**Results: band gaps of crystals of space group P1**

The values of band gaps shown here for 16 crystals of space group P1 come from PBE+D3(BJ) calculations carried out in VASP 6.6.1. No calculation is needed for the mean atomic mass, which is fixed by the chemical formula.

```
crystal	mean atomic mass (u)	band gap (eV)
WSe2	113.93	1.36
Sn8Se7	100.17	1.10
Hf5Se6S4	99.63	0.92
Zr12C	85.13	0.00
MoSe2	84.63	0.76
WS2	82.65	0.95
MoS2	53.36	0.79
As3P13	39.21	0.06
Cl	35.45	1.06
Al32Cu	28.09	0.00
Mg12Cu	27.32	0.00
Si16C	27.14	0.02
Al	26.98	0.00
SiC	20.05	0.00
H5C2Cl	8.06	4.61
H4CO	5.34	4.59
```

The table shows no clear relationship between the mean atomic mass and the band gap.